Density and mean nearest-neighbour distance for a set of crystals of space group P3m1

PBEsol calculations in VASP give the density and mean nearest-neighbour distance of the 8 crystals of space group P3m1 listed here.

| crystal | density (g/cm³) | mean nearest-neighbour distance (Å) |
|---|---|---|
| Al4Ni3Cu2Pt | 7.388 | 2.388 |
| In2CuAgAu | 10.425 | 2.696 |
| Al3Ga2InAs6 | 4.587 | 2.473 |
| Mg3AsP | 2.954 | 2.622 |
| Ga5InN6 | 6.306 | 1.956 |
| Al2GaSbAs2 | 4.392 | 2.492 |
| CsAu3IN | 7.658 | 2.407 |
| Al5InAsN5 | 4.266 | 1.942 |

The highest density in the table belongs to In2CuAgAu, 10.425 g/cm³, the lowest to Mg3AsP, 2.954 g/cm³. The density does not follow the mean nearest-neighbour distance in any clear way here. The 4 crystals that contain arsenic have a mean density of 4.050 g/cm³, the others one of 7.944 g/cm³.